Computed mean nearest-neighbour distance and surface energy across films that contain iridium

The table lists the mean nearest-neighbour distance and surface energy of 13 films that contain iridium, calculated with SevenNet-l3i5 in SevenNet.

| crystal | crystal structure | film | mean nearest-neighbour distance (Å) | surface energy (J/m²) |
|---|---|---|---|---|
| TiIrO4(100) | I-4m2 | 7.7 Å | 1.8943 | 0.57 |
| Lu4Zn2CuIr(10-10) | R-3m | 4.1 Å | 2.7854 | 0.94 |
| Ir2SiGe(100) | P2_1 | 14.5 Å | 2.4010 | 1.01 |
| CoIrSi2(001) | P2_1 | 13.7 Å | 2.3342 | 1.17 |
| Al4CoIr2(0001) | R-3m | 6.6 Å | 2.4756 | 1.25 |
| PdIrGe(100) | P4/nmm | 9.6 Å | 2.4996 | 1.26 |
| CoIrSi4(11-20) | R-3m | 7.7 Å | 2.3302 | 1.32 |
| CoNiIrSi6(100) | I4mm | 5.7 Å | 2.3249 | 1.41 |
| CoIrSiGe(001) | P2_1 | 4.8 Å | 2.3216 | 1.44 |
| IrO2(100) | rutile | 6.7 Å | 1.9573 | 1.76 |
| Co2AgIr(110) | Pmmm | 6.4 Å | 2.5283 | 1.91 |
| LiIr(11-20) | WC type | 6.6 Å | 2.5558 | 2.02 |
| Co2PtIr(100) | I-4m2 | 5.5 Å | 2.4429 | 2.61 |

No consistent relation between the surface energy and the mean nearest-neighbour distance is apparent here.